## Mean nearest-neighbour distance and density across crystals that contain phosphorus

The table lists mean nearest-neighbour distance and density for 7 crystals that contain phosphorus, calculated with PBE in VASP.

| crystal | structure | mean nearest-neighbour distance (Å) | density (g/cm³) |
|---|---|---|---|
| La4P2Se3 | P-6m2 | 2.961 | 4.984 |
| In3As2P | Imm2 | 2.617 | 5.093 |
| TaNbP2 | C2 | 2.535 | 8.756 |
| Ga3Sb2P | Imm2 | 2.493 | 5.022 |
| Al12Sb3As8P | Cm | 2.488 | 3.677 |
| Ga3InP4 | Cm | 2.406 | 4.189 |
| La2Be3P4 | P-6m2 | 2.303 | 3.545 |

The mean nearest-neighbour distance ranges from 2.303 Å for La2Be3P4 to 2.961 Å for La4P2Se3. The mean nearest-neighbour distance and the density largely follow each other: a larger mean nearest-neighbour distance usually comes with a higher density. An exception: the mean nearest-neighbour distance of La4P2Se3 is larger than that of TaNbP2 (2.961 Å against 2.535 Å), whereas its density is lower (4.984 g/cm³ against 8.756 g/cm³).